Let's start with the table. It has 9 crystals of space group R-3m, and the entropy at 298 K and transverse speed of sound for each come from calculations with PET-OMAD-S in UPET 0.3.1.

| crystal | entropy at 298 K (J/(K·mol of atoms)) | transverse speed of sound (km/s) |
|---|---|---|
| LuTlTe2 | 53.44 | 1.4 |
| LuTlSe2 | 49.47 | 1.5 |
| LuTlS2 | 44.83 | 1.5 |
| K4CdP2 | 43.24 | 1.9 |
| As | 36.15 | 2.5 |
| Li3Ga2 | 27.61 | 2.9 |
| LuOF | 24.57 | 3.3 |
| NaYO2 | 22.90 | 3.3 |
| NaCoO2 | 15.37 | 4.1 |

For entropy at 298 K, the two ends are LuTlTe2 at 53.44 J/(K·mol of atoms) and NaCoO2 at 15.37 J/(K·mol of atoms). There's a tendency here in the other direction. Where the transverse speed of sound is higher, the entropy at 298 K is usually lower.

Now follow one series down a group of the periodic table: LuTlS2 44.83 J/(K·mol of atoms), LuTlSe2 49.47 J/(K·mol of atoms), LuTlTe2 53.44 J/(K·mol of atoms). The entropy at 298 K goes up at each step. Averaged over the 3 crystals that contain oxygen, the entropy at 298 K is 20.95 J/(K·mol of atoms), while the others come to 42.46 J/(K·mol of atoms).